The table below lists the density and mean nearest-neighbour distance of 7 crystals of space group P2/c, calculated with MACE-MPA-0 in MACE. The mean atomic mass in the table is not a calculated result but follows directly from the chemical formula.

| crystal | density (g/cm³) | mean atomic mass (u) | mean nearest-neighbour distance (Å) |
|---|---|---|---|
| SiGeO4 | 5.248 | 27.5 | 1.8011 |
| TiSiGe | 5.459 | 49.5 | 2.6021 |
| HfTiSi4 | 6.201 | 56.4 | 2.5680 |
| ScTaO4 | 6.700 | 48.3 | 1.9663 |
| DyNbO4 | 6.997 | 53.2 | 1.9933 |
| YTaO4 | 7.258 | 55.6 | 1.9928 |
| LaTaO4 | 7.548 | 64.0 | 2.0168 |

The crystals LaTaO4 and SiGeO4 mark the two ends of the range in density, with 7.548 g/cm³ and 5.248 g/cm³, respectively. Ordering the crystals by density shows that the mean atomic mass mostly follows. Those with a higher density usually have a higher mean atomic mass. Against this tendency, DyNbO4 has a higher density than HfTiSi4 (6.997 g/cm³ and 6.201 g/cm³) but a lower mean atomic mass (53.2 u and 56.4 u). The comparison between HfTiSi4 and DyNbO4 shows that atomic mass alone does not determine density. The atoms of HfTiSi4 occupy more volume, at 15.1 Å³ per atom as opposed to 12.6 Å³, and this is why HfTiSi4 is the less dense crystal despite its heavier atoms. For the rest of the table the mean density is 7.126 g/cm³, whereas for the 3 crystals that contain silicon it is 5.636 g/cm³.